## Computed Young's modulus, maximum zone-centre phonon frequency without LO shift and elastic constant C12 of crystals of four elements

The following 18 crystals of four elements were calculated with PET-OMat-S in UPET, and the table reports their Young's modulus, maximum zone-centre phonon frequency without LO shift and elastic constant C12.

| crystal | structure | Young's modulus (GPa) | max. phonon at Γ, no LO shift (cm⁻¹) | C12 (GPa) |
|---|---|---|---|---|
| AlGaInN3 | P4mm | 225.3 | 732.5 | 19.3 |
| Ba2Pd4Sb3P | P4mm | 56.7 | 260.2 | 27.4 |
| MgSnTeSe | R3m | 51.5 | 217.3 | 30.6 |
| K2CoAgF6 | Fm-3m | 39.0 | 513.3 | 32.0 |
| MgHgTeSe | P3m1 | 36.8 | 233.1 | 33.0 |
| AlGa3Sb2As2 | P3m1 | 75.7 | 342.9 | 33.1 |
| In4AsP2N | R3m | 75.2 | 476.7 | 40.6 |
| InCu2BiSb2 | R3m | 30.0 | 154.3 | 46.7 |
| AlGaBP3 | P3m1 | 143.4 | 701.1 | 49.5 |
| Al4Ni2AgRh | P4/mmm | 125.4 | 327.6 | 68.5 |
| InAgAuPd | P3m1 | 50.7 | 186.2 | 73.4 |
| FeCo3Ni3Ge | P4mm | 203.3 | 278.7 | 120.8 |
| MnFeCoNi9 | P4mm | 236.2 | 282.6 | 137.8 |
| MnAlCoSi | F-43m | 248.7 | 361.2 | 145.2 |
| FeNi3CuPt3 | P-4m2 | 201.2 | 251.5 | 161.3 |
| TaNbW2Mo4 | R-3m | 273.3 | 245.8 | 174.8 |
| AlGaBN3 | P3m1 | 226.9 | 1142.4 | 196.2 |
| Nb3Mo3CN5 | P4mm | 266.4 | 630.9 | 340.3 |

Taken as a whole, the entries with a higher elastic constant C12 also show a higher Young's modulus in most cases. A case that does not fit is the comparison of InAgAuPd (elastic constant C12 73.4 GPa, Young's modulus 50.7 GPa) with AlGaInN3 (elastic constant C12 19.3 GPa, Young's modulus 225.3 GPa), where the higher elastic constant C12 is accompanied by a lower Young's modulus.